Calculated density, mean nearest-neighbour distance and formation energy for crystals of space group R-3m

We calculated the density, mean nearest-neighbour distance and formation energy of 15 crystals of space group R-3m with r2SCAN+rVV10, using VASP, and list them in the table. Only the mean atomic mass is not a calculated result. It is obtained from the formula.

```json
[
  {"crystal": "KHF2", "density (g/cm³)": 1.952, "mean nearest-neighbour distance (Å)": 1.5110, "formation energy (eV/atom)": -2.44, "mean atomic mass (u)": 20},
  {"crystal": "CdCl2", "density (g/cm³)": 4.117, "mean nearest-neighbour distance (Å)": 2.6426, "formation energy (eV/atom)": -1.40, "mean atomic mass (u)": 61},
  {"crystal": "Pb4Bi2Te2S5", "density (g/cm³)": 7.456, "mean nearest-neighbour distance (Å)": 2.9875, "formation energy (eV/atom)": -0.58, "mean atomic mass (u)": 128},
  {"crystal": "Lu2Al3Fe", "density (g/cm³)": 7.414, "mean nearest-neighbour distance (Å)": 2.7985, "formation energy (eV/atom)": -0.45, "mean atomic mass (u)": 81},
  {"crystal": "GePb3Se4", "density (g/cm³)": 6.986, "mean nearest-neighbour distance (Å)": 2.6705, "formation energy (eV/atom)": -0.38, "mean atomic mass (u)": 126},
  {"crystal": "GeBi2As2I2", "density (g/cm³)": 7.067, "mean nearest-neighbour distance (Å)": 2.9724, "formation energy (eV/atom)": -0.25, "mean atomic mass (u)": 128},
  {"crystal": "PbSb2Te4", "density (g/cm³)": 6.837, "mean nearest-neighbour distance (Å)": 3.0903, "formation energy (eV/atom)": -0.23, "mean atomic mass (u)": 137},
  {"crystal": "GeBi2Sb2I2", "density (g/cm³)": 7.028, "mean nearest-neighbour distance (Å)": 3.0911, "formation energy (eV/atom)": -0.21, "mean atomic mass (u)": 141},
  {"crystal": "GeBi2P2I2", "density (g/cm³)": 6.722, "mean nearest-neighbour distance (Å)": 2.9151, "formation energy (eV/atom)": -0.19, "mean atomic mass (u)": 115},
  {"crystal": "Bi4Te3", "density (g/cm³)": 8.259, "mean nearest-neighbour distance (Å)": 3.0984, "formation energy (eV/atom)": -0.19, "mean atomic mass (u)": 174},
  {"crystal": "GeSb2S4", "density (g/cm³)": 4.661, "mean nearest-neighbour distance (Å)": 2.5217, "formation energy (eV/atom)": -0.12, "mean atomic mass (u)": 63},
  {"crystal": "W2SiC", "density (g/cm³)": 13.453, "mean nearest-neighbour distance (Å)": 2.2808, "formation energy (eV/atom)": 0.15, "mean atomic mass (u)": 102},
  {"crystal": "AgBi2", "density (g/cm³)": 10.943, "mean nearest-neighbour distance (Å)": 3.0604, "formation energy (eV/atom)": 0.19, "mean atomic mass (u)": 175},
  {"crystal": "P4Te3", "density (g/cm³)": 5.346, "mean nearest-neighbour distance (Å)": 2.6535, "formation energy (eV/atom)": 0.27, "mean atomic mass (u)": 72},
  {"crystal": "NbAg", "density (g/cm³)": 9.587, "mean nearest-neighbour distance (Å)": 2.8221, "formation energy (eV/atom)": 0.32, "mean atomic mass (u)": 100}
]
```

The mean nearest-neighbour distance ranges from 1.5110 Å for KHF2 up to 3.0984 Å for Bi4Te3. On the whole, the mean nearest-neighbour distance is larger where the mean atomic mass is higher, although the rule is not strict. Not every pair fits, however. Compared with P4Te3, W2SiC has the higher mean atomic mass, 102 u against 72 u, and still its mean nearest-neighbour distance of 2.2808 Å is smaller than the 2.6535 Å of P4Te3. The series GeBi2P2I2 2.9151 Å, GeBi2As2I2 2.9724 Å, GeBi2Sb2I2 3.0911 Å changes only one element, each time for the next one down the group, and the mean nearest-neighbour distance grows with every step.